### Elastic constant C13, volume per atom and minimum optical phonon frequency of crystals of three elements

This table summarises the elastic constant C13, volume per atom and minimum optical phonon frequency of 19 crystals of three elements. The values are not measured but were calculated with MACE-MPA-0 in MACE 0.3.16.

| crystal | structure | C13 (GPa) | volume per atom (Å³) | min. optical phonon at Γ (cm⁻¹) |
|---|---|---|---|---|
| TiMo3N4 | R-3m | 216.4 | 10.3 | −99.78 |
| CoNi6Pd | P4/mmm | 166.9 | 11.6 | 127.94 |
| TaAl2Rh | P4/mmm | 166.9 | 15.2 | 67.52 |
| CoIrSi4 | P4/mmm | 153.2 | 14.2 | 124.84 |
| Zn2AlNi3 | P4/mmm | 140.4 | 12.1 | 114.43 |
| InNi2Cu | P4/mmm | 123.2 | 13.4 | 110.23 |
| Al2CoCu3 | P4mm | 122.9 | 12.3 | 116.62 |
| NiPd3Si4 | R3 | 111.0 | 13.5 | 82.37 |
| CoCuPt | P3m1 | 109.9 | 13.2 | 82.44 |
| In2Cu2O5 | P6_3/mmc | 93.5 | 13.2 | −173.42 |
| In2AsP | I-42d | 52.0 | 28.0 | 63.76 |
| SmHfSi | I4/mmm | 47.0 | 23.1 | 66.24 |
| ZnAu2O4 | I4_1/amd | 36.7 | 14.7 | 50.93 |
| LaAl3O6 | P3m1 | 31.6 | 12.1 | 37.77 |
| Cd5Te4Se | I-4m2 | 29.5 | 35.4 | 28.44 |
| GeSn2Pb2 | R3m | 25.8 | 35.7 | 13.15 |
| CdPbSe2 | P3m1 | 24.4 | 35.0 | 13.36 |
| Ca4SbAs | I4mm | 16.8 | 29.9 | 73.86 |
| NaAu3Se2 | P-3m1 | 12.9 | 27.8 | −42.78 |

The volume per atom and the elastic constant C13 move in opposite directions in most cases, though not in every pair of crystals. One departure concerns TaAl2Rh and LaAl3O6. With a volume per atom of 15.2 Å³, TaAl2Rh exceeds LaAl3O6 (12.1 Å³), while its elastic constant C13, at 166.9 GPa, is higher than that of LaAl3O6, at 31.6 GPa.

Although the volume per atom of Al2CoCu3 (12.3 Å³) is close to that of LaAl3O6 (12.1 Å³), their elastic constant C13 differs markedly: 122.9 GPa against 31.6 GPa. A mean elastic constant C13 of 22.3 GPa is found for the 3 crystals that contain selenium, as against 100.9 GPa for the rest of the table. The elastic constant C13 ranges from 12.9 GPa for NaAu3Se2 to 216.4 GPa for TiMo3N4.

Negative values in the table of phonon frequencies should be read as imaginary frequencies. Their presence shows that the structure, as given, is not stable.